Calculated net spin moment per atom and density of states near the Fermi level of films that contain palladium

Calculated values of net spin moment per atom and density of states near the Fermi level are given below for 8 films that contain palladium. All calculations were performed with LDA in SIESTA 5.4.2.

```
crystal	crystal structure	film	net moment per atom (μB)	DOS within 0.2 eV of the Fermi level (states/eV per atom)
MnPdGe(10-10)	P-62m	10.0 Å	1.136	0.502
CoNi2Pd3(100)	C2/m	6.4 Å	0.726	1.389
FeNiPd(010)	Imm2	5.3 Å	1.339	1.205
Ni3PdPt(100)	–	8 Å, Pd at the surface	0.570	1.569
NiPd(10-10)	–	9 Å, Ni at the surface	0.481	1.945
Co3Pd2(0001)	–	10 Å, Pd at the surface	1.069	1.099
Fe2PdPt(110)	Pmmm	8.7 Å	1.636	0.949
CoNiPd2(110)	Pmmm	4.3 Å	0.805	1.455
```

Where the net spin moment per atom is larger, the density of states near the Fermi level is usually lower. One exception is given by FeNiPd(010) and MnPdGe(10-10), with values of net spin moment per atom of 1.339 μB and 1.136 μB and values of density of states near the Fermi level of 1.205 states/eV per atom and 0.502 states/eV per atom. Here the crystal with the larger net spin moment per atom, FeNiPd(010), has the higher density of states near the Fermi level.